The following table lists 10 crystals that contain indium together with their elastic constant C12, shear modulus and elastic constant C44, values that were obtained from MACE-MPA-0 calculations carried out in MACE 0.3.16. The column of mean atomic masses stands apart from the rest, as these values follow from the formula rather than from the calculations.

| crystal | structure | C12 (GPa) | shear modulus (GPa) | mean atomic mass (u) | C44 (GPa) |
|---|---|---|---|---|---|
| AgInTe2 | P-4m2 | 20 | 10.4 | 119 | 15 |
| In2CdSe4 | I-4 | 20 | 13.3 | 94 | 20 |
| InBSb2 | P3m1 | 24 | 18.0 | 92 | 21 |
| Al3In3As4N2 | P3m1 | 66 | 19.4 | 63 | 24 |
| Ga3InSb4 | P3m1 | 34 | 23.6 | 101 | 21 |
| InNiCu2 | F-43m | 124 | 25.3 | 75 | 74 |
| ScIn2Cu3O6 | P-3m1 | 69 | 34.4 | 47 | 16 |
| La2GaInO6 | R3 | 116 | 36.5 | 56 | 40 |
| InB3P4 | P-4m2 | 36 | 41.5 | 34 | 33 |
| In2Ni3Pd | P-6m2 | 86 | 41.6 | 85 | 31 |

There is a general tendency for the shear modulus to increase along with the elastic constant C12: a higher elastic constant C12 usually goes together with a higher shear modulus. An exception can be seen in InNiCu2 compared with InB3P4, since InNiCu2 has a higher elastic constant C12 (124 GPa as opposed to 36 GPa) but a lower shear modulus (25.3 GPa as opposed to 41.5 GPa). Within this set, In2Ni3Pd has the highest shear modulus, at 41.6 GPa, whereas AgInTe2 has the lowest shear modulus, at 10.4 GPa.